Films that contain niobium: calculated surface energy and mean nearest-neighbour distance

The surface energy and mean nearest-neighbour distance of 15 films that contain niobium are listed in the table below. All values were calculated at the PET-OMAD-S level with UPET.

| crystal | crystal structure | film | surface energy (J/m²) | mean nearest-neighbour distance (Å) |
|---|---|---|---|---|
| NbAlO4(100) | C2/m | 11.6 Å | 1.449 | 1.86 |
| NbVN2(11-20) | P3m1 | 4.7 Å | 1.398 | 1.90 |
| TaNb2N3(010) | Cm | 4.4 Å | 2.926 | 2.08 |
| TaNbC2(11-20) | P-6m2 | 9.1 Å | 2.533 | 2.15 |
| Ta4NbC5(100) | C2/m | 18.3 Å | 3.677 | 2.15 |
| Nb2TeC(100) | Imm2 | 6.4 Å | 1.042 | 2.16 |
| Nb2Se3(010) | P2_1/m | 6.9 Å | 0.912 | 2.48 |
| Nb2AsP(100) | Imm2 | 8.4 Å | 2.514 | 2.49 |
| TaNbAsP(100) | Imm2 | 8.4 Å | 2.552 | 2.49 |
| TaNbSe8(100) | P422 | 12.0 Å | 0.091 | 2.58 |
| TiNbGe4(110) | F222 | 8.6 Å | 1.968 | 2.59 |
| NbW2Mo(010) | Imm2 | 4.5 Å | 2.965 | 2.62 |
| NbPd3(100) | I4/mmm | 3.9 Å | 2.115 | 2.63 |
| NbW2(100) | I4/mmm | 8.0 Å | 3.668 | 2.65 |
| TaNb(100) | Cmmm | 9.8 Å | 2.559 | 2.76 |

Among the crystals considered, TaNb(100) has the largest mean nearest-neighbour distance, at 2.76 Å, while the smallest mean nearest-neighbour distance, 1.86 Å, is obtained for NbAlO4(100). No consistent trend linking the mean nearest-neighbour distance to the surface energy can be identified from the values listed. The surface energy of Ta4NbC5(100) and NbW2(100) is almost the same (3.677 J/m² and 3.668 J/m²), but their mean nearest-neighbour distance differs clearly (2.15 Å and 2.65 Å).